### Gold-doped crystals that contain oxygen and their change in volume per atom and gap between filled and empty levels

This table covers 12 gold-doped crystals that contain oxygen. It shows the change in volume per atom and gap between filled and empty levels of each. The values were computed with r2SCAN, using the unnamed plane-wave code.

| crystal | crystal structure | defect | change in volume (%) | gap between filled and empty levels (eV) |
|---|---|---|---|---|
| ZrO2 | P2_1/c | Au-doped, cell of 24 atoms | 0.38 | 0.8 |
| TiO2 | I4_1/amd | Au-doped, cell of 30 atoms | 2.29 | 0.7 |
| In2O3 | R-3c | Au-doped, cell of 30 atoms | 0.36 | 0.6 |
| BeO | P4_2/mnm | Au-doped, cell of 64 atoms | 3.64 | 0.6 |
| Nb2O5 | C2/c | Au-doped, cell of 42 atoms | -0.73 | 1.7 |
| AlAgO2 | P6_3/mmc | Au-doped, cell of 32 atoms | 0.16 | 1.6 |
| GeO2 | P4_2/mnm | Au-doped, cell of 24 atoms | 4.83 | 0.0 |
| ZnAg2SiO4 | Pc | Au-doped, cell of 32 atoms | 1.62 | 0.1 |
| Ca2SnO4 | Pbam | Au-doped, cell of 28 atoms | 0.19 | 0.6 |
| GaAgO2 | R-3m | Au-doped, cell of 28 atoms | 0.11 | 1.1 |
| MgZnO2 | C2/m | Au-doped, cell of 24 atoms | 4.15 | 0.5 |
| MgRh2O4 | spinel | Au-doped, cell of 56 atoms | 1.29 | 0.0 |

Crystals with a larger gap between filled and empty levels mostly have a smaller change in volume per atom. This is a tendency, not a strict rule. Au-doped BeO and Au-doped MgRh2O4 go against this tendency. Au-doped BeO has the larger gap between filled and empty levels, 0.6 eV against 0.0 eV. Yet its change in volume per atom is larger, 3.64 % against 1.29 %.